# Band gap and mean nearest-neighbour distance for a set of crystals that contain lithium

Calculations with VASP at the vdW-DF-cx level furnish the band gap and mean nearest-neighbour distance of the 10 crystals that contain lithium collected in the following table.

| crystal | band gap (eV) | mean nearest-neighbour distance (Å) |
|---|---|---|
| Li2Se (antifluorite) | 2.953 | 2.6083 |
| LiAg2 (cubic Laves) | 0.000 | 2.8740 |
| LiTa2AgO6 (R3) | 2.197 | 2.0022 |
| LiN3 (C2/m) | 3.676 | 1.4334 |
| Li2PbBiP (P4mm) | 0.000 | 2.6852 |
| LiCrTe2 (P-3m1) | 0.000 | 2.7801 |
| Li2PbBiN (P4mm) | 0.000 | 2.3590 |
| LiTaO3 (R3c) | 3.709 | 1.9504 |
| Li2HCl (R-3m) | 4.114 | 2.3212 |
| LiSbTe2 (R-3m) | 0.706 | 3.0035 |

Taken as a whole, the table shows the mean nearest-neighbour distance decreasing as the band gap increases, albeit not in every case. The tendency does not hold for LiSbTe2 and Li2PbBiP. Although the band gap of LiSbTe2 is larger (0.706 eV as against 0.000 eV), its mean nearest-neighbour distance of 3.0035 Å is larger than the 2.6852 Å of Li2PbBiP. The extremes of mean nearest-neighbour distance are found in LiSbTe2 (3.0035 Å) and LiN3 (1.4334 Å).